The table lists band gap, electron affinity and ionisation energy for 10 films with (110) faces. All values were calculated with revPBE in SIESTA. The geometries used here come from an earlier relaxation with PBE.

```
crystal        crystal structure                     film  band gap (eV)  electron affinity (eV)  ionisation energy (eV)
TaBiO4(110)             I4_1/amd                   10.6 Å          2.994                    4.14                     7.1
SiC(110)             zinc blende          4.6 Å, H-capped          2.838                    2.37                     5.2
Sc4InN5(110)              I4/mmm                    6.8 Å          1.037                    2.47                     3.5
LaSO(110)                   Cmce                    8.2 Å          2.045                    1.38                     3.4
Ca3BN3(110)               P4/mmm                    7.6 Å          1.180                    1.22                     2.4
KCl(110)                       –   11 Å, K at the surface          4.744                    0.53                     5.3
Pb2SeS(110)               P4/mmm                   12.2 Å          1.272                    3.10                     4.4
K3Ag2Cl5(110)                  –  11 Å, Ag at the surface          2.541                    4.07                     6.6
K3Na2Cl5(110)                  –  11 Å, Na at the surface          4.181                    1.67                     5.8
TiSiO4(110)               I4_1md                    6.6 Å          2.043                    5.36                     7.4
```

The electron affinity ranges from 0.53 eV for KCl(110) to 5.36 eV for TiSiO4(110). A higher ionisation energy mostly goes with a larger electron affinity here. Compare KCl(110) (ionisation energy 5.3 eV, electron affinity 0.53 eV) with Sc4InN5(110) (ionisation energy 3.5 eV, electron affinity 2.47 eV). KCl(110) has the higher ionisation energy, yet the smaller electron affinity. The mean electron affinity is 3.63 eV for the 3 crystals that contain oxygen and 2.20 eV for all others.